We use the unnamed code to calculate, with r2SCAN, the work function, surface energy and mean nearest-neighbour distance of 16 films with (110) faces that contain tin. The table collects the results.

```
crystal          crystal structure    film  work function (eV)  surface energy (J/m²)  mean nearest-neighbour distance (Å)
Sn(110)                        fcc   3.4 Å                4.17                  0.409                                3.162
InSn(110)                   P4/mmm  11.7 Å                4.16                  0.443                                3.119
ThPdSn(110)           half-Heusler   7.1 Å                3.54                  1.430                                2.832
Ti2ZnSn(110)                  Pmmm  11.8 Å                4.24                  1.337                                2.799
ScAuSn(110)           half-Heusler  16.1 Å                4.11                  1.451                                2.767
InAuSn(110)                   C2/m  10.7 Å                4.22                  0.576                                2.757
ZrPtSn(110)           half-Heusler   6.8 Å                4.21                  1.918                                2.703
Sr2SnBiP2(110)                P4mm  12.6 Å                3.74                  0.397                                2.685
Li7Sn2(110)                   Cmmm  11.9 Å                3.77                  1.059                                2.671
CuSn4(110)                    Ccce   8.3 Å                4.21                  0.382                                2.634
NiCuAgSn(110)                F-43m   8.9 Å                4.43                  0.864                                2.598
MgNi2Sn(110)               Heusler   8.6 Å                4.13                  1.089                                2.568
BeSnSb2(110)                 I-42d   6.4 Å                4.87                  0.693                                2.506
HfTiNi2Sn2(110)             Pmn2_1   7.6 Å                4.01                  2.211                                2.502
LiNi2Sn(110)               Heusler   4.2 Å                3.82                  0.934                                2.497
IrSnSe(110)                 P2_1/c   8.6 Å                5.20                  1.318                                2.481
```

Knowing the surface energy of a crystal in this table tells us little about its mean nearest-neighbour distance. HfTiNi2Sn2(110) has the highest surface energy in the table, 2.211 J/m², and CuSn4(110) has the lowest surface energy, 0.382 J/m².